Computed electron affinity, minimum direct gap and surface energy for films that contain aluminium

Here are the electron affinity, minimum direct gap and surface energy I calculated for 12 films that contain aluminium, using PBE as implemented in Quantum ESPRESSO.

| crystal | crystal structure | film | electron affinity (eV) | minimum direct gap (eV) | surface energy (J/m²) |
|---|---|---|---|---|---|
| Al2Ga2PN3(11-20) | P3m1 | 8.3 Å | 3.9 | 0.796 | 0.75 |
| AlB2P3(11-20) | P3m1 | 6.8 Å | 4.7 | 0.808 | 0.86 |
| Al3Ga2As5(11-20) | R3m | 6.1 Å | 4.9 | 0.477 | 0.69 |
| AlIn2As3(11-20) | P3m1 | 4.3 Å | 3.6 | 1.764 | 0.40 |
| AlIn4As5(11-20) | R3m | 8.6 Å | 4.1 | 0.938 | 0.44 |
| AlCuSe2(110) | I-42d | 4.0 Å | 3.3 | 2.533 | 0.28 |
| TaAlO4(001) | P2/c | 7.4 Å | 3.6 | 2.994 | 1.47 |
| AlInBiSb(11-20) | R3m | 4.6 Å | 3.7 | 1.238 | 0.31 |
| Al2SeS(100) | Pmn2_1 | 5.6 Å | 4.4 | 1.065 | 0.61 |
| Al2Ga2AsP3(11-20) | R3m | 5.9 Å | 5.0 | 0.534 | 0.81 |
| Al3Ga2AsP4(11-20) | R3m | 7.9 Å | 4.2 | 1.556 | 0.77 |
| Al4AsP3(11-20) | R3m | 5.9 Å | 5.1 | 0.381 | 0.89 |

The minimum direct gap ranges from 0.381 eV for Al4AsP3(11-20) up to 2.994 eV for TaAlO4(001). The minimum direct gap tends to move opposite to the electron affinity, in the sense that crystals whose electron affinity is larger mostly have a smaller minimum direct gap. Al2SeS(100) and Al2Ga2PN3(11-20) go against the trend. With an electron affinity of 4.4 eV, Al2SeS(100) lies above Al2Ga2PN3(11-20) at 3.9 eV, while its minimum direct gap is larger, at 1.065 eV against 0.796 eV.